Point defects in crystals that contain cadmium compared by maximum gap near the Fermi level and change in volume per atom

The following table gives calculated maximum gap near the Fermi level and change in volume per atom for 13 point defects in crystals that contain cadmium. The calculations used PBEsol and were carried out in CP2K.

| crystal | crystal structure | defect | max. gap near the Fermi level (eV) | change in volume (%) |
|---|---|---|---|---|
| Zn2CdSe3 | P3m1 | In-doped, cell of 24 atoms | 0.498 | 1.45 |
| Cd2SnO4 | Imma | Sb-doped, cell of 28 atoms | 0.579 | 2.28 |
| ZnCdSeS | R3m | B-doped, cell of 32 atoms | 0.465 | 2.50 |
| Al2CdS4 | I-4 | 10% Si | 2.593 | 1.55 |
| CdS | wurtzite | Lu-doped, cell of 36 atoms | 1.085 | 1.53 |
| CdHgPI | Pmm2 | 12.5% Al | 0.843 | −0.27 |
| CdHg4Te5 | I-4m2 | Bi-doped, cell of 30 atoms | 0.214 | 2.55 |
| ZnCdTe2 | P-4m2 | Sb-doped, cell of 32 atoms | 0.673 | 2.06 |
| CdGeP2 | I-42d | Te-doped, cell of 40 atoms | 0.474 | 1.14 |
| CdAg2SnSe2S2 | Fmm2 | Br-doped, cell of 32 atoms | 0.440 | 2.21 |
| Y2CdP2Br2 | R3m | 25% Se | 0.219 | −2.43 |
| Sc2CdS4 | spinel | Cu-doped, cell of 28 atoms | 0.615 | −2.92 |
| Cd4Te3Se | P-43m | P-doped, cell of 32 atoms | 0.476 | −1.09 |

Knowing the maximum gap near the Fermi level of a crystal in this set does not tell you much about its change in volume per atom.